# Results for crystals of space group P2/m that contain oxygen: band gap, effective electron mass, volume per atom and density

Using the unnamed code with r2SCAN, we computed band gap, effective electron mass, volume per atom and density for 11 crystals of space group P2/m that contain oxygen. The values follow.

<table>
<tr><th>crystal</th><th>band gap (eV)</th><th>electron mass (mₑ)</th><th>volume per atom (Å³)</th><th>density (g/cm³)</th></tr>
<tr><td>Sc4S3O3</td><td>0.44</td><td>0.2</td><td>15.74</td><td>3.4</td></tr>
<tr><td>Y4S3O3</td><td>1.17</td><td>0.5</td><td>18.71</td><td>4.4</td></tr>
<tr><td>AlGaCu2O4</td><td>1.79</td><td>0.6</td><td>10.40</td><td>5.7</td></tr>
<tr><td>Si3SnO8</td><td>3.95</td><td>0.4</td><td>8.79</td><td>5.2</td></tr>
<tr><td>SiGeSn2O8</td><td>2.34</td><td>0.3</td><td>10.26</td><td>6.3</td></tr>
<tr><td>Si3GeO8</td><td>4.89</td><td>0.5</td><td>8.16</td><td>4.8</td></tr>
<tr><td>BaSrZrHfO6</td><td>3.94</td><td>0.5</td><td>14.35</td><td>6.8</td></tr>
<tr><td>LiLaZrTiO6</td><td>2.41</td><td>0.8</td><td>12.46</td><td>5.1</td></tr>
<tr><td>Bi4S3O3</td><td>0.78</td><td>0.3</td><td>20.80</td><td>7.8</td></tr>
<tr><td>NaLaZrTiO6</td><td>2.45</td><td>0.8</td><td>12.63</td><td>5.2</td></tr>
<tr><td>Si2GeSnO8</td><td>3.40</td><td>0.3</td><td>9.17</td><td>5.7</td></tr>
</table>

Crystals whose band gap is larger tend to have a smaller volume per atom. One case against the tendency is BaSrZrHfO6 versus SiGeSn2O8: band gap 3.94 eV against 2.34 eV, but volume per atom 14.35 Å³ against 10.26 Å³, so the volume per atom of BaSrZrHfO6 is larger. The volume per atom spans from 8.16 Å³ for Si3GeO8 to 20.80 Å³ for Bi4S3O3.